Using VASP 6.6.1 with PBE, the mean nearest-neighbour distance and formation energy were calculated for 9 crystals that contain aluminium, and the results are collected in the table below.

```
crystal          structure  mean nearest-neighbour distance (Å)  formation energy (eV/atom)
Nb3Al2GaN8              Pm                                1.913                       -0.86
AlGaTl4Sb6              Pm                                2.801                        0.06
Hf4AlCdC2            P-6m2                                2.473                       -0.67
Ta4AlTe4Se4          F-43m                                2.577                       -0.60
Al8Co2NiPt            P422                                2.468                       -0.49
AlSbO4              P3_221                                1.789                       -1.90
KLiTa2Al2Bi2O12       I4mm                                2.040                       -2.34
Al5BiSb4               R3m                                2.705                       -0.11
Al3RhIr2             P-3m1                                2.603                       -0.99
```

Looking at the mean nearest-neighbour distance, the two ends of the range are AlGaTl4Sb6 with 2.801 Å and AlSbO4 with 1.789 Å. On the whole, the mean nearest-neighbour distance tends to be larger where the formation energy is higher. Al8Co2NiPt and Al3RhIr2 go against this tendency. Al8Co2NiPt has the higher formation energy of the two (-0.49 eV/atom against -0.99 eV/atom), but its mean nearest-neighbour distance (2.468 Å) is smaller than that of Al3RhIr2 (2.603 Å).